Below are 20 films that contain iron. For each, the table gives surface energy, work function and maximum atomic spin moment, calculated with PBEsol in VASP.

\begin{tabular}{lrrrrr}
\hline
crystal & crystal structure & film & surface energy (J/m²) & work function (eV) & max. spin moment of an atom (μB) \\
\hline
SrFe2O3(100) & Cmmm & 5.8 Å & 0.94 & 3.21 & 3.4 \\
FeNi2Pt(110) & Imma & 6.3 Å & 2.11 & 5.28 & 3.0 \\
Fe3Ni2Pt(100) & C2/m & 11.5 Å & 2.58 & 4.31 & 3.0 \\
CrFeTeSe(11-20) & P3m1 & 5.8 Å & 0.16 & 4.79 & 2.9 \\
FeNi5(110) & Pmmm & 6.0 Å & 2.33 & 5.13 & 2.9 \\
Fe2Ni(001) & Cmcm & 3.4 Å & 2.62 & 4.51 & 2.9 \\
Fe3Ni2(10-11) & R-3m & 9.9 Å & 2.68 & 4.64 & 2.8 \\
FeCo(001) & Imma & 11.9 Å & 2.60 & 4.98 & 2.8 \\
FeNi2Pt2(10-11) & R-3m & 9.1 Å & 2.24 & 5.17 & 2.8 \\
Fe5Ni(010) & Cmmm & 5.9 Å & 2.71 & 4.99 & 2.7 \\
Fe5Ni2(100) & C2/m & 4.1 Å & 2.62 & 4.73 & 2.7 \\
Fe2Co(010) & Fmmm & 6.0 Å & 2.71 & 4.99 & 2.7 \\
Fe3NiB2(110) & Fmm2 & 5.4 Å & 2.93 & 4.50 & 2.7 \\
Fe2B(100) & I4/mcm & 5.0 Å & 3.69 & 3.68 & 2.5 \\
FeCo5(001) & P2/m & 6.0 Å & 2.50 & 5.13 & 2.5 \\
Al2FeIr(110) & Heusler & 6.2 Å & 2.38 & 4.85 & 2.0 \\
FeCoB2(100) & Pmn2\_1 & 6.0 Å & 3.44 & 5.15 & 1.8 \\
Fe2MoB4(001) & Immm & 6.2 Å & 2.77 & 4.67 & 1.6 \\
FeTe2(010) & Pnnm & 15.4 Å & 1.05 & 4.79 & 1.5 \\
Al2Fe3Si3(100) & P-1 & 8.4 Å & 2.85 & 4.48 & 1.5 \\
\hline
\end{tabular}

Knowing the work function of a crystal here does not help predict its surface energy. The largest work function belongs to FeNi2Pt(110) (5.28 eV). The smallest work function belongs to SrFe2O3(100) (3.21 eV).